For 10 tin-doped crystals, the table gives the maximum atomic spin moment and gap between filled and empty levels as obtained from PBEsol calculations carried out with GPAW.

| crystal | crystal structure | defect | max. spin moment of an atom (μB) | gap between filled and empty levels (eV) |
|---|---|---|---|---|
| LaBiO3 | R3c | Sn-doped, cell of 30 atoms | 0.23 | 0.073 |
| LaFeSb2O6 | R3 | Sn-doped, cell of 30 atoms | 3.86 | 0.000 |
| BN | – | Sn-doped, sheet, cell of 32 atoms | 0.20 | 0.587 |
| MnBiSbTe4 | – | Sn-doped, sheet, cell of 28 atoms | 3.99 | 0.000 |
| AlFeBi2O6 | R3 | Sn-doped, cell of 40 atoms | 3.84 | 0.050 |
| CsAlO2 | Fd-3m | Sn-doped, cell of 32 atoms | 0.16 | 0.000 |
| SrAs2O6 | P-31m | Sn-doped, cell of 27 atoms | 0.05 | 0.000 |
| NaH | rock salt | Sn-doped, cell of 32 atoms | 0.14 | 0.000 |
| Ni2SiO4 | spinel | Sn-doped, cell of 28 atoms | 1.58 | 0.353 |
| LaVO4 | P2_1/c | Sn-doped, cell of 24 atoms | 0.33 | 0.361 |

If the crystals are sorted by gap between filled and empty levels, their maximum atomic spin moment shows no clear pattern.